We have now calculated the work function and density of states near the Fermi level for 19 films that contain germanium, using r2SCAN in VASP 6.6.1, and the results are collected in the table. The crystal structures were relaxed beforehand with PBE.

| crystal | crystal structure | film | work function (eV) | DOS within 0.2 eV of the Fermi level (states/eV per atom) |
|---|---|---|---|---|
| Co2SiGe(100) | C2/m | 11.6 Å | 4.5 | 0.59 |
| TiPtSiGe(010) | Pmc2_1 | 19.6 Å | 4.8 | 0.59 |
| HfTiSi2Ge2(100) | C2 | 8.8 Å | 4.1 | 0.45 |
| CaPd2Ge2(100) | I4/mmm | 8.7 Å | 4.1 | 0.53 |
| WSiGe(010) | Fmm2 | 20.9 Å | 4.4 | 0.40 |
| Ti2Pt2Si3Ge(010) | – | 9 Å, Ge at the surface | 4.7 | 0.52 |
| CoNiSiGe(010) | Pmn2_1 | 16.0 Å | 4.8 | 0.60 |
| W3Si5Ge(010) | Fmm2 | 20.7 Å | 4.2 | 0.33 |
| LaCu2Ge2(100) | I4/mmm | 8.5 Å | 4.0 | 0.48 |
| TiSiGe(100) | Fdd2 | 4.9 Å | 4.7 | 0.46 |
| LaIrGe3(100) | I4mm | 4.5 Å | 4.3 | 0.62 |
| Si5Ge3C2(100) | I-4m2 | 5.4 Å | 5.1 | 0.37 |
| VMoGe4(010) | P2_1/m | 5.2 Å | 4.6 | 0.90 |
| Ta2NbGe6(001) | C222 | 20.4 Å | 4.4 | 0.53 |
| Ni2Ge(010) | Pnma | 5.8 Å | 4.8 | 0.71 |
| PdIrGe(100) | P4/nmm | 3.9 Å | 5.0 | 0.82 |
| GeSb2Se4(10-11) | R-3m | 3.5 Å | 4.9 | 0.36 |
| ScAuGe(11-20) | P6_3mc | 4.4 Å | 4.3 | 0.31 |
| Pt2Ge(10-10) | P-62m | 11.9 Å | 5.1 | 0.30 |

Across these crystals, the density of states near the Fermi level does not follow the work function in any obvious direction. Splitting the table, we find a mean work function of 4.9 eV for the 3 crystals that contain platinum and 4.5 eV for the others.